This step of the workflow collects the distance to the site's neighbours and change in volume per atom of 14 point defects in crystals that contain potassium, each calculated with MACE-MPA-0+D3(BJ) using MACE.

| crystal | crystal structure | defect | mean distance to neighbours (Å) | change in volume (%) |
|---|---|---|---|---|
| KLaO2 | R-3m | Cr-doped, cell of 28 atoms | 2.172 | -4.95 |
| KCl | rock salt | 6.25% O | 2.796 | -2.53 |
| KB3H3 | Fm-3m | Na-doped, cell of 56 atoms | 3.039 | -1.87 |
| CsKScAgCl6 | F-43m | Mg-doped, cell of 40 atoms | 2.541 | -1.70 |
| K2PdBr4 | P4/mmm | Cl-doped, cell of 28 atoms | 2.349 | -0.97 |
| K2CO3 | C2/c | 12.5% B | 1.391 | 0.13 |
| K2Be2AsP | P-6m2 | Ge-doped, cell of 24 atoms | 2.221 | 0.31 |
| KMgF3 | cubic perovskite | 12.5% Cu | 2.037 | 0.75 |
| KNaGeF6 | F-43m | 4.17% O | 1.804 | 0.99 |
| K6MnO4 | P6_3mc | In-doped, cell of 44 atoms | 2.116 | 1.12 |
| KAlSiO4 | P6_3 | 12.5% N | 1.723 | 1.36 |
| KYS2 | R-3m | 12.5% As | 2.842 | 2.21 |
| KLiTe | P4/nmm | I-doped, −1% biaxial strain in the (001) plane, cell of 24 atoms | 3.122 | 2.69 |
| KMg3ZnAsO3 | Amm2 | Si-doped, cell of 36 atoms | 2.717 | 3.46 |

Of the crystals in the table, Si-doped KMg3ZnAsO3 has the largest change in volume per atom, at 3.46 %, and Cr-doped KLaO2 has the smallest, at -4.95 %. Knowing the distance to the site's neighbours of a crystal in this set says little about its change in volume per atom. Compare KCl with 6.25% O and KYS2 with 12.5% As: the distance to the site's neighbours is nearly equal (2.796 Å and 2.842 Å), yet the change in volume per atom differs clearly (-2.53 % and 2.21 %).